# Effective electron mass and density of crystals of space group I-4

The table lists effective electron mass and density for 16 crystals of space group I-4, calculated with r2SCAN in the unnamed plane-wave code.

```
crystal	electron mass (mₑ)	density (g/cm³)
MgBeSi2As4	0.38	3.819
AlAgSiSe4	0.23	4.588
LiGaSnS4	0.42	3.274
Sc2TaNbO8	2.36	6.242
GaInCdSe4	0.15	5.296
Al2AgAuS4	0.22	4.811
Ga2CuAuS4	0.13	5.528
ZrHfSiGeO8	2.35	6.828
GaAg2BS4	0.22	4.693
AlGaTe5	0.43	5.279
NaGaSnS4	0.42	3.093
MgZnGe2As4	0.07	4.700
ZnIn2Te4	0.14	5.566
ZnSiPbSe4	0.55	5.035
CsSb4F13	1.89	4.591
LiGa2AgSe4	0.18	4.907
```

Density ranges from 3.093 g/cm³ for NaGaSnS4 to 6.828 g/cm³ for ZrHfSiGeO8. Sorting the entries by effective electron mass does not produce any recognizable order in density. Averaged over the 5 crystals that contain sulfur, the density is 4.280 g/cm³. Averaged over the rest, it is 5.168 g/cm³. These results do not establish that all listed crystals can be made, and some of them exist only on paper.